# Record of density of states near the Fermi level and mean nearest-neighbour distance for crystals of space group P3m1

This entry records the density of states near the Fermi level and mean nearest-neighbour distance of 17 crystals of space group P3m1. The values came from LDA calculations run in Quantum ESPRESSO. The mean atomic mass was added from the formula and did not come from the calculations.

| crystal | DOS within 0.2 eV of the Fermi level (states/eV per atom) | mean atomic mass (u) | mean nearest-neighbour distance (Å) |
|---|---|---|---|
| AgIrRuMo | 0.7 | 124.28 | 2.6494 |
| CuAgIrRu | 0.7 | 116.18 | 2.6072 |
| GeSnPb2C2 | 0.4 | 104.96 | 2.2981 |
| TaNbN | 0.4 | 95.95 | 2.1394 |
| InCuPd | 0.4 | 94.93 | 2.6151 |
| Ga2BSb3 | 0.0 | 85.92 | 2.4339 |
| TiTeSe | 0.4 | 84.81 | 2.5793 |
| InNiCu | 0.5 | 79.02 | 2.5373 |
| HfTiWN3 | 0.4 | 75.37 | 2.1404 |
| GaSb2AsP2 | 0.3 | 75.02 | 2.4888 |
| GaIn2AsN2 | 0.1 | 67.05 | 2.1093 |
| Ti2GeSnC2 | 0.5 | 51.85 | 2.1019 |
| AlGa3SbN3 | 0.2 | 49.99 | 2.0062 |
| HfMoSi2C4 | 0.3 | 47.33 | 1.9292 |
| WSi3C4 | 0.2 | 39.52 | 1.8895 |
| VMoSi2C4 | 0.5 | 31.39 | 1.8877 |
| SiC | 0.3 | 20.05 | 1.7902 |

AgIrRuMo came out with the largest mean nearest-neighbour distance (2.6494 Å), while SiC had the smallest mean nearest-neighbour distance (1.7902 Å). A larger mean nearest-neighbour distance tended to go with a higher mean atomic mass in this table. One case ran the other way: TiTeSe, with the larger mean nearest-neighbour distance (2.5793 Å against 2.2981 Å for GeSnPb2C2), had a mean atomic mass of 84.81 u, lower than the 104.96 u of GeSnPb2C2.